Below are 9 crystals of two elements. The columns give their volume per atom, formation energy, maximum zone-centre phonon frequency without LO shift and minimum optical phonon frequency. These values come from PET-OMat-S calculations in UPET.

| crystal | structure | volume per atom (Å³) | formation energy (eV/atom) | max. phonon at Γ, no LO shift (cm⁻¹) | min. optical phonon at Γ (cm⁻¹) |
|---|---|---|---|---|---|
| Ga3Ge2 | P4/mbm | 20.099 | 0.17 | 193.53 | 39.9 |
| Zr3Mn | P4/mmm | 19.573 | -0.02 | 199.70 | 75.8 |
| TiGe3 | I4/mmm | 17.176 | -0.06 | 208.13 | 13.5 |
| Ta3Mo2 | I4/mmm | 17.106 | -0.16 | 219.57 | 67.9 |
| TaIr | P4/mmm | 16.134 | -0.59 | 166.20 | 117.9 |
| TaSi2 | P6_222 | 14.703 | -0.47 | 398.07 | 106.1 |
| Zn3Mo | Cu3Au type | 14.456 | -0.03 | 233.29 | 156.0 |
| Co2Rh | I4/mcm | 13.289 | 0.39 | 327.57 | -61.5 |
| CoRu | Cmme | 12.896 | 0.39 | 249.81 | -183.7 |

Crystals with a higher maximum zone-centre phonon frequency without LO shift mostly have a smaller volume per atom. This is a tendency, not a strict rule. Compare Zr3Mn with TaIr. The maximum zone-centre phonon frequency without LO shift is higher for Zr3Mn, at 199.70 cm⁻¹ against 166.20 cm⁻¹. The volume per atom of Zr3Mn, 19.573 Å³, is nevertheless larger than that of TaIr, 16.134 Å³.

Another exception follows from TaSi2 and CoRu. For TaSi2, the maximum zone-centre phonon frequency without LO shift is 398.07 cm⁻¹. For CoRu, it is 249.81 cm⁻¹. So TaSi2 has the higher maximum zone-centre phonon frequency without LO shift. The volume per atom of TaSi2, however, is larger: 14.703 Å³ against 12.896 Å³. The largest volume per atom belongs to Ga3Ge2, with 20.099 Å³. The smallest belongs to CoRu, with 12.896 Å³. Negative entries in the phonon table are imaginary frequencies. Such a frequency shows that the crystal is not stable in the given structure.